Minimum direct gap and effective hole mass for a set of crystals that contain oxygen

For each of 6 crystals that contain oxygen, the table lists the minimum direct gap and effective hole mass. These are computed values, obtained with LDA as implemented in ABINIT. Before these calculations, all structures were relaxed with PBE.

```
crystal,minimum direct gap (eV),hole mass (mₑ)
NaBiO2 (R-3m),1.5,2.5
TiSiO4 (Cmmm),1.0,1.9
RbBiO2 (R-3m),1.6,1.8
NaLiTa2O4 (P-3m1),1.6,0.7
ZrHfPb2O6 (P4mm),2.3,0.6
PbTiO3 (cubic perovskite),1.6,0.4
```

Crystals with a larger effective hole mass mostly have a smaller minimum direct gap. The tendency does not hold for NaBiO2 and TiSiO4. With 2.5 mₑ against 1.9 mₑ, NaBiO2 has the larger effective hole mass, but with 1.5 eV against 1.0 eV, its minimum direct gap is larger. The largest minimum direct gap in the table belongs to ZrHfPb2O6, at 2.3 eV. The smallest belongs to TiSiO4, at 1.0 eV.